## Calculated density, volume per atom and formation energy of crystals of space group R-3m

This table holds calculated values for 10 crystals of space group R-3m. It gives their density, volume per atom and formation energy. MACE-MPA-0 in MACE was used. The calculations do not give the mean atomic mass. The formula does.

```
crystal   density (g/cm³)  volume per atom (Å³)  formation energy (eV/atom)  mean atomic mass (u)
SiGeO4              2.378                19.172                     -2.2972                 27.45
NaVSe2              4.473                21.522                     -0.8714                 57.97
ZnCu                8.175                13.093                     -0.0637                 64.46
In2Ni3S2            6.716                16.596                     -0.4182                 67.12
Ta2WB6             12.351                 9.121                     -0.4965                 67.84
TiMo3               8.782                15.870                     -0.1137                 83.93
HgSn3S4             5.928                23.986                     -0.3063                 85.62
GaAgTe2             7.081                25.372                     -0.1656                108.20
Cd2SbI              6.297                31.216                     -0.2183                118.37
ReW4               19.395                15.780                      0.0409                184.31
```

- The largest value of the density is 19.395 g/cm³, for ReW4. The smallest is 2.378 g/cm³, for SiGeO4.
- Crystals with a higher formation energy mostly have a higher density.
- GaAgTe2 is an exception. Its formation energy is higher than that of Ta2WB6 (-0.1656 eV/atom against -0.4965 eV/atom). But its density is lower: 7.081 g/cm³ against 12.351 g/cm³.